Calculated formation energy and band gap on the k-point mesh of crystals of four elements

Here we give the formation energy and band gap on the k-point mesh of 11 crystals of four elements. The values come from PBE+U calculations in VASP. Zero stands for any gap under 0.1 eV.

```
crystal                 formation energy (eV/atom)  gap on the k-point mesh (eV)
RbKCoF4 (C2/m)                               -2.75                          3.27
Fe2NiAs2O8 (P2_1/c)                          -1.66                          2.02
NaLiNi2O3 (P2_12_12_1)                       -1.37                          1.87
VNiP2O8 (P2_1/m)                             -2.41                          1.59
K3MnCuO4 (Cmcm)                              -1.60                          0.66
Li6Mn5SbO12 (C2/m)                           -2.12                          0.17
Li4MnNi3O8 (R-3m)                            -1.73                          0.00
Eu2TmZn4Ge4 (Immm)                           -0.45                          0.00
EuGa3Ru6Ge (P-6m2)                           -0.03                          0.00
EuIn3AuHg2 (Pmmn)                            -0.33                          0.00
GdAu3PtB (P6/mmm)                            -0.21                          0.00
```

The band gap on the k-point mesh and the formation energy tend to move in opposite ways. A larger band gap on the k-point mesh usually comes with a lower formation energy. Among the departures from this tendency is NaLiNi2O3. Its band gap on the k-point mesh of 1.87 eV exceeds the 0.17 eV of Li6Mn5SbO12, whereas its formation energy (-1.37 eV/atom) is higher than the -2.12 eV/atom found for Li6Mn5SbO12. Of the crystals here, 3 contain europium. For them the mean band gap on the k-point mesh is 0.00 eV, against 1.20 eV for the others.